**Crystals that contain tantalum: formation energy and mean nearest-neighbour distance**

Each row of the table is one of 9 crystals that contain tantalum. The columns hold formation energy and mean nearest-neighbour distance. These were obtained from calculations with r2SCAN in VASP 6.6.1.

| crystal | structure | formation energy (eV/atom) | mean nearest-neighbour distance (Å) |
|---|---|---|---|
| TaNbSbAs | Cm | -0.40 | 2.659 |
| TaWSi4 | P4/nmm | -0.34 | 2.623 |
| TaW3Si8 | P2/m | -0.31 | 2.618 |
| HfTa4NbSi12 | I222 | -0.47 | 2.574 |
| HfTaSi3Ge | Cm | -0.34 | 2.547 |
| Ta3Nb3B4C2 | P-3m1 | -0.69 | 2.273 |
| Ta4WN5 | P-6m2 | -1.10 | 2.215 |
| Ta5NbN6 | P-62m | -1.37 | 2.087 |
| Ca2TaFeO6 | P4/mmm | -2.85 | 2.078 |

Crystals with a higher formation energy mostly have a larger mean nearest-neighbour distance as well. Compare TaW3Si8 with TaNbSbAs. The formation energy is -0.31 eV/atom for TaW3Si8 and -0.40 eV/atom for TaNbSbAs, so it is higher for TaW3Si8. The mean nearest-neighbour distance is 2.618 Å for TaW3Si8 and 2.659 Å for TaNbSbAs, which is smaller for TaW3Si8. Of all crystals in the table, TaW3Si8 has the highest formation energy, with -0.31 eV/atom. Ca2TaFeO6 has the lowest, with -2.85 eV/atom. Of the crystals in the table, 4 contain silicon. Their mean formation energy is -0.36 eV/atom. For the rest the mean is -1.28 eV/atom.